**Formation energy and lattice parameter c computed for crystals with the rutile structure**

The table lists the formation energy and lattice parameter c of 8 crystals with the rutile structure, as calculated with r2SCAN+D3(BJ) in the unnamed code.

```
crystal  formation energy (eV/atom)  c (Å)
RuO2                          −1.19   3.10
SiO2                          −2.94   2.66
RuSe2                         −0.22   3.83
TiO2                          −3.34   2.95
SnO2                          −1.93   3.20
CS2                            0.21   5.81
IrO2                          −0.95   3.16
CO2                           −1.40   4.62
```

A tendency is seen for the lattice parameter c to be larger in crystals whose formation energy is higher. RuO2 does not follow this tendency. Compared with SnO2, it has the higher formation energy (−1.19 eV/atom against −1.93 eV/atom), but the smaller lattice parameter c (3.10 Å against 3.20 Å). The tendency is likewise not followed by IrO2 when compared with CO2. With −0.95 eV/atom against −1.40 eV/atom, the formation energy of IrO2 is higher, while its lattice parameter c of 3.16 Å is smaller than the lattice parameter c of 4.62 Å found for CO2. A formation energy of 0.21 eV/atom is calculated for CS2, the highest value in the table. The lowest, −3.34 eV/atom, belongs to TiO2.